Below are the effective hole mass and minimum direct gap of 11 crystals that contain arsenic, each calculated with mBJ using VASP. All calculations start from structures relaxed with r2SCAN.

```
crystal         structure  hole mass (mₑ)  minimum direct gap (eV)
Al4As3P               R3m            0.35                    2.819
Al4GaAs5               Cm            0.29                    2.539
Al4AsP3             I-42m            0.39                    2.330
Na4HgAs2             R-3m            0.96                    1.806
Al3CuAs2S2          P-4m2            0.89                    1.765
Al3Sb2As             Imm2            0.26                    1.753
Al2Ga2SbAs2P         Aem2            0.25                    1.567
Al2SbAs             P-4m2            0.26                    1.391
AlIn2As3             Imm2            0.20                    1.183
InAs          zinc blende            0.10                    0.550
Ga3In4Sb4As3           Cm            0.09                    0.421
```

Of all entries, Na4HgAs2 shows the largest effective hole mass, 0.96 mₑ. At the other end is Ga3In4Sb4As3, with 0.09 mₑ. On the whole, the minimum direct gap follows the effective hole mass: a larger effective hole mass mostly comes with a larger minimum direct gap. I note an exception in Na4HgAs2 and Al4As3P. The effective hole mass is 0.96 mₑ for Na4HgAs2 and 0.35 mₑ for Al4As3P, and the minimum direct gap is 1.806 eV and 2.819 eV, so the minimum direct gap of Na4HgAs2 is smaller.